Results for crystals of space group P4/nmm: elastic constant C33 and minimum optical phonon frequency

Below are elastic constant C33 and minimum optical phonon frequency of 13 crystals of space group P4/nmm. All values come from PET-OMat-S calculations run in UPET 0.3.1.

```
crystal	C33 (GPa)	min. optical phonon at Γ (cm⁻¹)
TiCuMo	268	112
ScInN2	268	109
CaHfN2	186	-40
TaAlN	171	73
CuAuAs	170	28
ZrCuSn2	123	50
GdNiSi	122	99
LiMgAs	95	108
ThSb2	92	46
InAgSe2	79	25
SrClF	65	99
CaLiBi	43	56
KMgP	42	103
```

In this set, the minimum optical phonon frequency does not follow the elastic constant C33 in any clear way.

Any frequency listed below zero is imaginary, which means this form of the structure is not stable.